## Maximum shift of a host atom and density of states near the Fermi level of point defects in crystals that contain phosphorus

The table below lists the maximum shift of a host atom and density of states near the Fermi level of 11 point defects in crystals that contain phosphorus. I calculated all values with r2SCAN in the unnamed plane-wave code.

\begin{tabular}{lrrrr}
\hline
crystal & crystal structure & defect & max. shift of a host atom (Å) & DOS within 0.4 eV of the Fermi level (states/eV per atom) \\
\hline
LiFeP & P4/nmm & Li vacancy, cell of 23 atoms & 0.07 & 0.66 \\
ZrFe4P2 & P4\_2/mnm & Fe-on-Zr antisite, cell of 28 atoms & 0.03 & 0.62 \\
GaInP2 & R-3m & In vacancy, cell of 27 atoms & 0.11 & 0.50 \\
In6Sb2As3P & P3m1 & As vacancy (site 1 of 3), cell of 35 atoms & 0.22 & 0.39 \\
NiMoP2 & P6\_3/mmc & Mo-on-P antisite, cell of 32 atoms & 0.25 & 0.34 \\
Ta2BP & R-3m & C interstitial, cell of 29 atoms & 0.72 & 0.33 \\
Sn4As3P & Pm-3m & As-on-Sn antisite (next to 6 As), cell of 32 atoms & 0.15 & 0.32 \\
TaNbP2 & Cm & P-on-Ta antisite (site 1 of 3), cell of 36 atoms & 0.06 & 0.31 \\
SrCaCu2P2 & P-3m1 & Cu vacancy, cell of 23 atoms & 0.10 & 0.16 \\
TaAsP & C2/m & P-on-As antisite, cell of 36 atoms & 0.05 & 0.11 \\
Ga4In2Sb3P3 & Pmm2 & O interstitial, cell of 25 atoms & 0.41 & 0.03 \\
\hline
\end{tabular}

I find no clear connection between density of states near the Fermi level and maximum shift of a host atom among these crystals. Of all entries, the C interstitial in Ta2BP has the largest maximum shift of a host atom, at 0.72 Å, and the Fe-on-Zr antisite in ZrFe4P2 the smallest, at 0.03 Å.